Minimum direct gap and ionisation energy in films with (001) faces

For 7 films with (001) faces, the minimum direct gap and ionisation energy were calculated with PBE0@PBE using GPAW 26.7.0, and the results are collected in the following table. The atomic positions and cell shapes were optimized in advance with another method, r2SCAN.

| crystal | crystal structure | film | minimum direct gap (eV) | ionisation energy (eV) |
|---|---|---|---|---|
| Ge(001) | diamond | 8.5 Å, H-capped | 2.7 | 5.4 |
| SiO2(001) | P4_12_12 | 7.1 Å | 6.4 | 9.8 |
| YNbO4(001) | P2/c | 5.3 Å | 6.8 | 8.8 |
| BaSe(001) | rock salt | 10.0 Å | 3.6 | 5.2 |
| HfO2(001) | Pbca | 15.2 Å | 6.3 | 8.8 |
| Li4HN(001) | I4_1/a | 9.8 Å | 2.8 | 3.6 |
| MgO(001) | rock salt | 12.6 Å | 5.9 | 6.9 |

In this set, YNbO4(001) stands at the top in minimum direct gap, with 6.8 eV, and Ge(001) at the bottom, with 2.7 eV. The minimum direct gap and the ionisation energy tend to rise together: most crystals with a larger minimum direct gap also have a higher ionisation energy. The comparison of YNbO4(001) with SiO2(001) runs against this pattern. Although YNbO4(001) has a larger minimum direct gap (6.8 eV versus 6.4 eV), its ionisation energy of 8.8 eV is lower than that of SiO2(001) (9.8 eV). Grouping the table shows a difference in minimum direct gap: a mean of 6.3 eV for the 4 crystals that contain oxygen, and 3.0 eV for the rest.